Using G0W0@PBE in VASP 6.6.1, we obtained the band gaps of 11 crystals that contain sulfur. The table shows them. Before these calculations, all structures had been relaxed with PBE. The mean atomic mass comes from the chemical formula, not from the calculations. Some of these crystals exist only on paper. The calculations do not show whether all of them can be made.

| crystal | structure | band gap (eV) | mean atomic mass (u) |
|---|---|---|---|
| InCo3SnS2 | R-3m | 0.52 | 67.78 |
| Mg2TeS | P-6m2 | 1.96 | 52.07 |
| Na2TaNbS6 | R3 | 1.63 | 51.22 |
| Zn3SO2 | Imm2 | 1.48 | 43.37 |
| RbLiSO | P3m1 | 2.76 | 35.12 |
| Li3SbS4 | P-43m | 4.86 | 33.85 |
| NaS | P6_3/mmc | 2.87 | 27.52 |
| NaLiAl2S4 | P3m1 | 1.86 | 26.52 |
| LiAlS2 | P3m1 | 3.19 | 24.51 |
| NaLiS2 | P6_3/mmc | 2.83 | 23.51 |
| Li2S | antifluorite | 5.09 | 15.31 |

In most cases, a higher mean atomic mass goes with a smaller band gap. Li3SbS4 and NaLiS2 go against this trend. The mean atomic mass of Li3SbS4 is higher (33.85 u against 23.51 u). Yet its band gap is larger: 4.86 eV against 2.83 eV. The 6 crystals that contain lithium have a mean band gap of 3.43 eV. The others have a mean of 1.69 eV.